### Mean nearest-neighbour distance, band gap and lattice parameter b across crystals of space group P2/m that contain sulfur

This entry collects mean nearest-neighbour distance, band gap and lattice parameter b of 6 crystals of space group P2/m that contain sulfur. We calculated everything with PBE+D3(BJ), using CP2K. The mean atomic mass is not a calculated result. It follows directly from the formula.

| crystal | mean nearest-neighbour distance (Å) | band gap (eV) | b (Å) | mean atomic mass (u) |
|---|---|---|---|---|
| GeSnS4 | 2.47 | 0.707 | 3.56 | 53.3 |
| GeSn3S8 | 2.53 | 0.620 | 3.63 | 57.1 |
| MgInS2I | 2.59 | 0.930 | 3.85 | 66.0 |
| As4Te3S3 | 2.59 | 0.000 | 3.84 | 77.9 |
| In4Te3S3 | 2.71 | 0.000 | 4.00 | 93.8 |
| Sb4Te3S3 | 2.79 | 0.000 | 4.11 | 96.6 |

Mean band gap: 0.000 eV for the 3 crystals that contain tellurium, 0.752 eV for all others. On the whole, crystals with a larger band gap have a lower mean atomic mass, though not every pair follows this. Not every pair follows it. For MgInS2I the band gap is 0.930 eV and for GeSnS4 it is 0.707 eV, but the mean atomic mass of MgInS2I (66.0 u) is higher than that of GeSnS4 (53.3 u).

Band gaps calculated with PBE+D3(BJ) are usually smaller than measured ones.